Work function and mean nearest-neighbour distance for a set of films that contain aluminium

Here are calculated values for 10 films that contain aluminium, covering work function and mean nearest-neighbour distance, obtained with PBEsol using VASP.

| crystal | crystal structure | film | work function (eV) | mean nearest-neighbour distance (Å) |
|---|---|---|---|---|
| Al2GaNi2(11-20) | P3m1 | 6.0 Å | 4.731 | 2.39 |
| Al2NiCu(100) | Imm2 | 6.9 Å | 4.383 | 2.42 |
| AlGaNi2(110) | – | 8 Å, Ga at the surface | 4.849 | 2.44 |
| Al4Ni3Pt(100) | Cmmm | 11.6 Å | 4.352 | 2.47 |
| Al3Cu2Pt(11-20) | – | 8 Å, Pt at the surface | 4.689 | 2.53 |
| GdAl3Cu(100) | I4mm | 4.1 Å | 4.227 | 2.56 |
| Ti2Al7(311) | – | 11 Å, Ti at the surface | 3.646 | 2.71 |
| TiAl(11-20) | WC type | 7.1 Å | 3.456 | 2.71 |
| Ti3AlGaSn(100) | – | 8 Å, Sn at the surface | 4.129 | 2.75 |
| Al2In3(001) | – | 11 Å, Al at the surface | 4.333 | 3.12 |

As a rough rule in this table, the mean nearest-neighbour distance is smaller for crystals whose work function is larger, although not every pair follows it. This does not hold for Al2In3(001) and Ti2Al7(311): the work function of Al2In3(001) is larger (4.333 eV compared with 3.646 eV), but its mean nearest-neighbour distance is larger, 3.12 Å against 2.71 Å. Averaged over the 3 entries that contain titanium, the work function is 3.744 eV, while the remaining crystals average 4.509 eV. Despite a very similar work function, 4.383 eV and 4.333 eV, the mean nearest-neighbour distance of Al2NiCu(100) (2.42 Å) is clearly different from that of Al2In3(001) (3.12 Å). Looking at the work function, the extremes are AlGaNi2(110) at 4.849 eV and TiAl(11-20) at 3.456 eV.